Below you'll find the effective hole masses of 12 crystals that contain oxygen. Everything was calculated in Quantum ESPRESSO at the PBE level. Before any of this, the crystal structures were relaxed using PBEsol. The mean atomic mass is fixed by the formula alone and isn't an output of the calculations.

```
crystal	structure	hole mass (mₑ)	mean atomic mass (u)
Si3GeO8	P3m1	1.792	23.7
TiRuBi2O6	R-3	1.610	66.3
Ga2InBiO6	P-3m1	2.082	55.9
Ge3SnO8	Immm	1.370	38.7
ZrPbBi2O6	R32	0.629	81.2
LuYAl2O6	I-42m	1.038	41.4
Ge3Pb5O8	Imm2	2.029	86.4
YAlO3	R-3c	0.965	32.8
BaHfAl2O6	P4/mmm	2.052	46.6
Sc2Sn2O7	Fd-3m	1.047	39.9
TaAgO3	R-3c	1.845	67.4
Ti3SiO8	P2/m	2.045	25.0
```

If you try to line up effective hole mass against mean atomic mass here, no pattern really shows up. With effective hole mass at 2.082 mₑ and 2.045 mₑ, Ga2InBiO6 and Ti3SiO8 are practically twins there, but not in mean atomic mass, where they have 55.9 u and 25.0 u. The range of effective hole mass runs from 0.629 mₑ for ZrPbBi2O6 up to 2.082 mₑ for Ga2InBiO6.